# Effective hole mass and volume per atom in a set of crystals of space group R-3c

Calculations with PBEsol, run in VASP, provide the effective hole mass and volume per atom of the 10 crystals of space group R-3c listed below.

```
crystal    hole mass (mₑ)  volume per atom (Å³)
Lu2Se3                0.3                  26.4
Al2Se3                0.5                  20.4
LaCrS3                0.2                  19.2
YAlS3                 0.4                  19.0
Ga2S3                 0.6                  18.0
YScO3                 0.8                  12.3
Ta4Ag2O11             1.9                  12.1
Na2Ta4O11             1.4                  12.0
Li2Ta4O11             1.3                  12.0
InBO3                 1.5                  10.5
```

- The volume per atom is largest for Lu2Se3, with 26.4 Å³, and smallest for InBO3, with 10.5 Å³.
- As a rule, those crystals whose effective hole mass is larger have a volume per atom that is smaller.
- Not every crystal fits. Ta4Ag2O11 has a larger effective hole mass than Na2Ta4O11 (1.9 mₑ against 1.4 mₑ), but a larger volume per atom (12.1 Å³ against 12.0 Å³).
- Splitting the table into the 5 crystals that contain oxygen and the remainder gives mean volumes per atom of 11.8 Å³ and 20.6 Å³, respectively.